### Band gap and ionisation energy for a set of films that contain magnesium

The following table collects calculated values of the band gap and ionisation energy for 15 films that contain magnesium. Each value was obtained with LDA, as implemented in GPAW. The structures were not relaxed at the level used here. They were relaxed beforehand with r2SCAN.

| crystal | crystal structure | film | band gap (eV) | ionisation energy (eV) |
|---|---|---|---|---|
| Mg2SeS(100) | Pmmn | 7.5 Å | 1.357 | 5.49 |
| MgS(001) | rock salt | 10.4 Å | 2.725 | 5.94 |
| MgBe2As2(11-20) | P-3m1 | 3.8 Å | 1.910 | 5.67 |
| MgCd2Te2Se(11-20) | P3m1 | 4.5 Å | 2.183 | 5.89 |
| MgO(11-20) | wurtzite | 16.5 Å | 3.104 | 6.00 |
| Mg2Si(111) | antifluorite | 14.6 Å | 0.394 | 3.48 |
| MgHf2O5(010) | Cmcm | 10.3 Å | 3.391 | 7.36 |
| MgZnTe2(11-20) | P3m1 | 8.8 Å | 2.104 | 5.80 |
| MgGeO2(001) | Pnma | 15.1 Å | 1.523 | 5.52 |
| MgC2(001) | I4/mmm | 16.9 Å | 1.868 | 6.96 |
| MgZnO2(11-20) | P-6m2 | 5.2 Å | 1.331 | 5.25 |
| MgZn2CdS4(010) | Cm | 7.8 Å | 2.367 | 6.49 |
| MgScGa(110) | half-Heusler | 9.0 Å | 0.155 | 4.04 |
| MgZn2Te3(11-20) | P3m1 | 4.4 Å | 2.442 | 5.80 |
| MgSiO3(001) | C2/c | 9.8 Å | 3.111 | 6.47 |

In general, the band gap rises with the ionisation energy, though not in every case. The tendency does not hold for MgC2(001) and MgZn2Te3(11-20). Of the two, MgC2(001) has the higher ionisation energy, at 6.96 eV compared with 5.80 eV. Its band gap, however, is smaller: 1.868 eV compared with 2.442 eV. The band gap ranges from 0.155 eV for MgScGa(110) to 3.391 eV for MgHf2O5(010).